Table of minimum optical phonon frequency and Poisson's ratio for crystals of space group P-6m2

All values in the following table come from MACE-MPA-0 calculations in MACE and give the minimum optical phonon frequency and Poisson's ratio of 10 crystals of space group P-6m2.

```
crystal    min. optical phonon at Γ (cm⁻¹)  Poisson's ratio
Ga2InCuO4                               42            0.309
TiNbAlC                                 79            0.247
YGaIn2O6                                64            0.355
AlGaAg2O4                               28            0.317
AlGaIn2O6                               86            0.300
Zn2TeSe                                 27            0.434
CoNiPd                                  70            0.318
Sc2GaInS6                             −150            0.378
Zr3Mn3Sn2                               24            0.379
NiAg9                                   21            0.344
```

Crystals with a higher Poisson's ratio mostly have a lower minimum optical phonon frequency, although the trend is not strict. The tendency does not hold for YGaIn2O6 and AlGaAg2O4. Although the Poisson's ratio of YGaIn2O6 is higher (0.355 against 0.317), its minimum optical phonon frequency is higher than that of AlGaAg2O4 (64 cm⁻¹ against 28 cm⁻¹). Sc2GaInS6 and Zr3Mn3Sn2 match closely in Poisson's ratio (0.378 versus 0.379) but are well apart in minimum optical phonon frequency, where Sc2GaInS6 has −150 cm⁻¹ and Zr3Mn3Sn2 has 24 cm⁻¹. Averaged over the 3 crystals that contain aluminium, the Poisson's ratio is 0.288, compared with 0.360 for the rest. The Poisson's ratio ranges from 0.247 for TiNbAlC up to 0.434 for Zn2TeSe.

In the phonon table, frequencies are listed with a negative sign when they are imaginary, and any such entry means the structure is not stable in the form given here.